**Crystals that contain lithium, calculated volume per atom and density**

Calculated volume per atom and density of 14 crystals that contain lithium (CHGNet 0.3.0, the chgnet package). The mean atomic mass is not calculated but follows from the formula.

| crystal | structure | volume per atom (Å³) | density (g/cm³) | mean atomic mass (u) |
|---|---|---|---|---|
| LiTa2AgO6 | Cmmm | 12.160 | 7.8 | 57.3 |
| LiPd | CsCl type | 13.465 | 7.0 | 56.7 |
| Sr3LiIrO6 | R-3c | 13.987 | 6.0 | 50.7 |
| LiScNbBiO6 | Pm | 14.042 | 5.3 | 45.0 |
| LiCd | Fd-3m | 19.108 | 5.2 | 59.7 |
| Li2SiPb | P6_3/mmc | 21.456 | 4.8 | 62.3 |
| Li4MnCo3O8 | R-3m | 8.430 | 4.8 | 24.2 |
| Li2Zn2AsP | R3m | 16.836 | 4.1 | 41.8 |
| LiTi8O13 | R-3 | 11.127 | 4.1 | 27.2 |
| Li2MgMn3O8 | R-3m | 10.348 | 3.8 | 23.6 |
| NaLi4Ag3S4 | P-43m | 18.563 | 3.7 | 41.9 |
| Li2TiMoO6 | P4/mmm | 11.673 | 3.6 | 25.4 |
| LiAlO2 | I4_1/amd | 8.157 | 3.4 | 16.5 |
| Li3Sb | Fm-3m | 17.681 | 3.3 | 35.6 |

At 21.456 Å³, the volume per atom of Li2SiPb is the largest volume per atom in the table. At 8.157 Å³, that of LiAlO2 is the smallest volume per atom. Crystals with a higher mean atomic mass mostly have a larger volume per atom. Compared with Li3Sb, LiTa2AgO6 has the higher mean atomic mass (57.3 u against 35.6 u), yet its volume per atom of 12.160 Å³ is smaller than the 17.681 Å³ of Li3Sb. Averaged over the 8 crystals that contain oxygen, the volume per atom is 11.241 Å³. Over the others it is 17.852 Å³.